The table below lists band gap, mean nearest-neighbour distance, surface energy and electron affinity for 10 films that contain scandium, calculated with PBEsol in VASP 6.6.1.

```
crystal           crystal structure    film  band gap (eV)  mean nearest-neighbour distance (Å)  surface energy (J/m²)  electron affinity (eV)
ScAlN2(010)                      Cm  15.4 Å           1.86                                 1.92                   1.74                     2.1
Y2ScAlO6(11-20)               P-6m2   3.5 Å           3.60                                 1.95                   1.04                     2.3
ScInN2(11-20)                  P3m1   7.1 Å           1.35                                 2.06                   1.54                     3.3
Sc3Al2N5(010)                  Immm   8.8 Å           0.72                                 2.10                   1.19                     3.2
YSc2N3(010)                    Immm   4.6 Å           0.40                                 2.15                   1.15                     2.7
KScO2(11-20)                   R-3m   6.4 Å           2.87                                 2.17                   0.98                     1.1
Sc2S3(010)                     C2/m  16.4 Å           1.00                                 2.50                   0.59                     4.4
MgScSe2I(100)                 I-4m2   6.4 Å           0.20                                 2.61                   0.43                     4.7
Sc2Sb2Te5Se(010)                 Cm   4.0 Å           0.92                                 2.71                   0.35                     4.1
LiScTe4(001)                 P2_1/c   7.0 Å           0.57                                 2.81                   0.19                     4.3
```

Sorting by band gap roughly reverses the order by electron affinity, with a larger band gap usually meaning a smaller electron affinity. Sc2S3(010) goes against this: its band gap is larger than that of YSc2N3(010) (1.00 eV against 0.40 eV), yet its electron affinity is larger (4.4 eV against 2.7 eV). For the 3 entries that contain aluminium, the average band gap comes to 2.06 eV, and for the remainder to 1.04 eV.